The table contains 17 crystals that contain selenium. For each crystal it shows the band gap, mean nearest-neighbour distance and density, calculated with PBEsol in Quantum ESPRESSO 7.5.

```
crystal	structure	band gap (eV)	mean nearest-neighbour distance (Å)	density (g/cm³)
AlAuSe2	P3m1	0.00	2.437	6.4
FeSe	NiAs type	0.00	2.470	7.5
CoPtSeO	R3m	0.00	2.047	10.8
Sr3Ga2Se6	I4/mmm	0.00	2.622	4.9
GePb3Se4	Pm-3m	0.00	2.990	7.8
Cu3TeSe2	P3m1	0.00	2.423	6.5
Zr8Te3SeN8	Imm2	0.00	2.317	6.8
Hg6TeSe2S3	Cm	0.00	2.589	7.8
Mg2Hg3Se5	Imm2	0.18	2.598	6.3
MgSiSe3	R3c	0.39	2.439	4.6
Pb5SeS4	I-4m2	0.54	2.840	5.8
SnPbSeS	R3m	0.71	2.923	7.0
AlInSe3	Cc	1.09	2.411	4.7
Al2Se2S	Cm	1.21	2.331	3.5
ZnBe3Cd2Te3Se3	P31m	1.27	2.364	5.4
TaCu3Se2S2	Cmm2	1.64	2.341	5.9
K8SeS3	Pm-3m	2.30	3.186	2.0
```

Among these crystals, the density ranges from 2.0 g/cm³ for K8SeS3 to 10.8 g/cm³ for CoPtSeO. The table shows a tendency for the band gap to decrease as the density increases. Some crystals do not fit this tendency. The tendency does not hold for SnPbSeS and Sr3Ga2Se6. For SnPbSeS, the density is 7.0 g/cm³ and the band gap is 0.71 eV. For Sr3Ga2Se6, they are 4.9 g/cm³ and 0.00 eV. So SnPbSeS has the higher density but the larger band gap. TaCu3Se2S2 and MgSiSe3 break the tendency too. The density of TaCu3Se2S2 is higher, at 5.9 g/cm³ compared with 4.6 g/cm³ for MgSiSe3, but its band gap is larger, at 1.64 eV compared with 0.39 eV. Pb5SeS4 and TaCu3Se2S2 have nearly the same density (5.8 g/cm³ and 5.9 g/cm³), but clearly different band gaps (0.54 eV and 1.64 eV).